## Results for crystals of space group C2/m: bulk modulus, minimum optical phonon frequency, longitudinal speed of sound and density

For 16 crystals of space group C2/m, the following table gives the bulk modulus, minimum optical phonon frequency, longitudinal speed of sound and density as calculated with MACE-MPA-0 in MACE 0.3.16.

| crystal | bulk modulus (GPa) | min. optical phonon at Γ (cm⁻¹) | longitudinal speed of sound (km/s) | density (g/cm³) |
|---|---|---|---|---|
| Ti6CN5 | 266.3 | 178.9 | 9.858 | 5.336 |
| Hf5C2N3 | 289.0 | 107.3 | 6.318 | 13.370 |
| Al6CuRu2 | 141.5 | 89.8 | 6.231 | 5.692 |
| Hf5NbN6 | 278.1 | 75.1 | 5.837 | 12.789 |
| Co5NiIr2 | 237.0 | 88.2 | 5.680 | 12.703 |
| BaZrAl8 | 64.2 | 47.3 | 5.311 | 3.554 |
| ScAlBi2O6 | 110.6 | −217.3 | 5.259 | 7.459 |
| Ba4NbInO8 | 96.2 | −153.4 | 5.120 | 6.074 |
| BaSrCuO3 | 88.1 | 69.7 | 5.113 | 5.740 |
| Mg4Ni3 | 67.7 | 29.0 | 5.030 | 3.967 |
| Mg3ZnSe4 | 63.8 | 59.6 | 4.986 | 4.607 |
| W6C5 | 185.0 | 66.1 | 4.483 | 15.641 |
| Co2Cu2Ag | 128.0 | 118.1 | 4.354 | 9.090 |
| KHf2RuO6 | 73.9 | −83.8 | 4.069 | 6.570 |
| Ta2S5 | 31.8 | −67.0 | 3.537 | 4.056 |
| LaLuTl2S4 | 33.2 | 34.4 | 3.125 | 6.344 |

W6C5 has the highest density in the table, 15.641 g/cm³, and BaZrAl8 has the lowest, 3.554 g/cm³. Where the density is higher, the bulk modulus is mostly higher too. Compared with Ti6CN5, ScAlBi2O6 has a higher density, 7.459 g/cm³ against 5.336 g/cm³, but a bulk modulus that is lower, 110.6 GPa against 266.3 GPa. Of the crystals in the table, 3 contain carbon. Their mean density is 11.449 g/cm³, that of the others 6.819 g/cm³. The table lists imaginary phonon frequencies as negative numbers. Any negative value therefore marks a structure that is not stable in this form.